Calculated values of maximum gap near the Fermi level and maximum atomic spin moment are tabulated for 7 point defects in crystals that contain sulfur. The method is r2SCAN and the unnamed program. The crystal structures had previously been relaxed with r2SCAN+rVV10.

```
crystal    crystal structure                      defect  max. gap near the Fermi level (eV)  max. spin moment of an atom (μB)
ZrS2               CdI2 type  Mo-doped, cell of 27 atoms                                0.56                              1.48
Ge3SnSe3S                 Pm  Ga-doped, cell of 32 atoms                                0.38                              0.19
SiS2                    Ibam  Fe-doped, cell of 48 atoms                                1.25                              3.16
SnS2               CdI2 type  Mn-doped, cell of 27 atoms                                1.16                              3.21
HfS2               CdI2 type  Fe-doped, cell of 27 atoms                                0.60                              3.51
Sb2S3                   Pnma  Pd-doped, cell of 40 atoms                                0.66                              0.34
PdGeS3                  C2/m  Bi-doped, cell of 30 atoms                                0.47                              0.26
```

Where the maximum gap near the Fermi level is larger, the maximum atomic spin moment is mostly larger too. The tendency does not hold for Fe-doped SiS2 and Fe-doped HfS2. Although Fe-doped SiS2 has the larger maximum gap near the Fermi level of the two (1.25 eV, 0.60 eV), its maximum atomic spin moment of 3.16 μB is smaller than the 3.51 μB of Fe-doped HfS2. At 1.25 eV, the maximum gap near the Fermi level of Fe-doped SiS2 is the largest in the table. That of Ga-doped Ge3SnSe3S, 0.38 eV, is the smallest.